For 10 crystals of four elements, the formation energy and minimum direct gap were calculated with PBE+D3(BJ), using GPAW 26.7.0, and are summarised in the table.

```json
[
  {"crystal": "TiSn4Se2S8 (P3m1)", "formation energy (eV/atom)": -0.6587, "minimum direct gap (eV)": 0.191},
  {"crystal": "Bi5SbTe5Se4 (Cm)", "formation energy (eV/atom)": -0.2698, "minimum direct gap (eV)": 0.180},
  {"crystal": "Zn2CdSnO4 (Imm2)", "formation energy (eV/atom)": -1.0087, "minimum direct gap (eV)": 1.083},
  {"crystal": "Sc2Sb2Te3S3 (C2/m)", "formation energy (eV/atom)": -0.8717, "minimum direct gap (eV)": 0.226},
  {"crystal": "TaVMo2O11 (R3m)", "formation energy (eV/atom)": -2.1615, "minimum direct gap (eV)": 1.304},
  {"crystal": "HfSn3Se4S4 (Pm)", "formation energy (eV/atom)": -0.6912, "minimum direct gap (eV)": 0.767},
  {"crystal": "Hf2TiSnS8 (Cm)", "formation energy (eV/atom)": -1.3069, "minimum direct gap (eV)": 0.602},
  {"crystal": "MgPbSeS (P-6m2)", "formation energy (eV/atom)": -0.6926, "minimum direct gap (eV)": 1.636},
  {"crystal": "LiInI2Br2 (P2/m)", "formation energy (eV/atom)": -1.1832, "minimum direct gap (eV)": 1.675},
  {"crystal": "LuAgH2F2 (R3m)", "formation energy (eV/atom)": -1.4856, "minimum direct gap (eV)": 2.712}
]
```

Of the crystals listed, Bi5SbTe5Se4 has the highest formation energy, at −0.2698 eV/atom, and TaVMo2O11 the lowest, at −2.1615 eV/atom. On the whole, the formation energy is lower where the minimum direct gap is larger, although the tendency is not strict. The tendency does not hold for MgPbSeS compared with Hf2TiSnS8. With minimum direct gap values of 1.636 eV and 0.602 eV, their formation energies are −0.6926 eV/atom and −1.3069 eV/atom, so the formation energy of MgPbSeS is higher. If the table is divided, the 4 crystals that contain selenium give a mean formation energy of −0.5781 eV/atom, and the others give −1.3363 eV/atom. Whether each of these crystals can actually be made is not established by such calculations, and some exist only on paper.